This table contains calculated mean nearest-neighbour distances for 15 crystals that contain tantalum. Method: PBEsol. Code: VASP. The column of mean atomic mass is obtained directly from the composition.

| crystal | structure | mean nearest-neighbour distance (Å) | mean atomic mass (u) |
|---|---|---|---|
| TaNbP2O8 | Immm | 1.77 | 39 |
| Ti2TaNbO8 | Pm | 1.97 | 41 |
| TaSi2BiO8 | I-4m2 | 1.74 | 48 |
| Na3LiTa4O12 | R32 | 2.04 | 50 |
| TaSbO5 | P2/m | 1.95 | 55 |
| TaMo3N4 | C2/m | 2.17 | 66 |
| Zr2Ta3N5 | I4/mmm | 2.19 | 80 |
| ZrTaSi2 | R-3m | 2.59 | 82 |
| Ta2VW3C6 | Cm | 2.18 | 86 |
| Ti2Ta | cubic Laves | 2.76 | 92 |
| TaMn2 | P6_3/mmc | 2.48 | 97 |
| TaMnFe | Amm2 | 2.45 | 97 |
| HfTa3Si4 | Pm | 2.51 | 104 |
| Ta2Fe2BiSb | P-4m2 | 2.57 | 134 |
| TaMo | P4/mmm | 2.76 | 138 |

Crystals with a larger mean nearest-neighbour distance tend to have a higher mean atomic mass. A deviation: ZrTaSi2 has mean nearest-neighbour distance 2.59 Å and mean atomic mass 82 u, while TaMnFe has mean nearest-neighbour distance 2.45 Å and mean atomic mass 97 u. Although the mean nearest-neighbour distance of ZrTaSi2 is larger, its mean atomic mass is lower. The mean nearest-neighbour distance of ZrTaSi2, 2.59 Å, is close to that of Ta2Fe2BiSb, 2.57 Å. Their mean atomic mass differs markedly, 82 u against 134 u.